Density and lattice parameter a across crystals of the Cu3Au type

Below are density and lattice parameter a of 11 crystals of the Cu3Au type. None of the values is measured. They were computed in VASP with PBE. Mean atomic mass comes from the chemical formula, not from the calculations.

| crystal | density (g/cm³) | mean atomic mass (u) | a (Å) |
|---|---|---|---|
| Ca3Ti | 2.09 | 42.0 | 5.11 |
| Ca3Ru | 3.45 | 55.3 | 4.74 |
| Mo3C | 9.40 | 75.0 | 3.76 |
| NiSe3 | 6.63 | 73.9 | 4.20 |
| Rb3H | 1.78 | 64.4 | 6.21 |
| RuSb3 | 8.54 | 116.6 | 4.49 |
| Na3Mn | 1.79 | 31.0 | 4.86 |
| YB3 | 4.36 | 30.3 | 3.59 |
| CaO3 | 3.14 | 22.0 | 3.60 |
| AuPd3 | 13.37 | 129.1 | 4.00 |
| BaNb3 | 7.71 | 104.0 | 4.47 |

The density spans from 1.78 g/cm³ for Rb3H to 13.37 g/cm³ for AuPd3. Sorting by density roughly sorts by mean atomic mass too. The crystals with a higher density mostly show a higher mean atomic mass. Compare YB3 with Rb3H. The density of YB3 is higher, at 4.36 g/cm³ against 1.78 g/cm³. The mean atomic mass of YB3 is lower, at 30.3 u against 64.4 u. This breaks the trend. The atoms of Rb3H are heavier on average. Still, Rb3H is the less dense of the two. Its atoms take up more room: 59.9 Å³ per atom against 11.6 Å³ for YB3. Density is mean atomic mass over volume per atom. The larger volume therefore explains the result. A mean density of 2.89 g/cm³ holds for the 3 crystals that contain calcium. The remaining ones average 6.70 g/cm³.